The formation energy and lattice parameter c of 8 crystals of the WC type were computed in the unnamed plane-wave code at the r2SCAN+rVV10 level and are listed here.

| crystal | formation energy (eV/atom) | c (Å) |
|---|---|---|
| AlN | −0.814 | 2.56 |
| NbN | −1.413 | 2.87 |
| ZrC | −0.312 | 2.93 |
| SnC | 1.592 | 3.02 |
| AlRh | −0.812 | 3.83 |
| CoRh | 0.008 | 4.16 |
| CuRh | 0.095 | 4.25 |
| AuPt | 0.047 | 4.80 |

The lattice parameter c and the formation energy mostly rise together across the table. The tendency fails for CoRh and SnC. Although CoRh has the larger lattice parameter c, 4.16 Å against 3.02 Å, its formation energy of 0.008 eV/atom is lower than the 1.592 eV/atom of SnC. Averaged over the 3 crystals that contain rhodium, the lattice parameter c is 4.08 Å, against 3.24 Å for the rest. The largest lattice parameter c in the table belongs to AuPt, at 4.80 Å, and the smallest to AlN, at 2.56 Å.